For 12 crystals that contain oxygen, the effective hole mass and band gap listed here were obtained from calculations with PBEsol, carried out in CP2K 2026.2.

| crystal | hole mass (mₑ) | band gap (eV) |
|---|---|---|
| Al3GaO6 (Cm) | 3.962 | 3.59 |
| HfSiGe2O8 (Cmmm) | 1.741 | 1.97 |
| ZrSiO4 (P2_12_12) | 1.479 | 3.04 |
| ScAl2BiO6 (R3) | 1.431 | 2.74 |
| Ca2ZrTiO6 (P4/mmm) | 1.409 | 1.61 |
| Si2GeSnO8 (Imm2) | 1.374 | 2.10 |
| Zr3GeO8 (P-4m2) | 1.214 | 1.05 |
| BaSr2Ti3O9 (P3m1) | 1.129 | 2.00 |
| Al6TeO12 (R-3) | 1.056 | 3.30 |
| Sr4CaO5 (I4/m) | 0.793 | 3.36 |
| TiSnPb2O6 (R3m) | 0.614 | 2.33 |
| YCuSeO (R3m) | 0.231 | 0.82 |

At the upper end of the range in band gap stands Al3GaO6, with 3.59 eV. At the lower end stands YCuSeO, with 0.82 eV. Comparison of the effective hole mass with the band gap reveals no consistent tendency in either direction.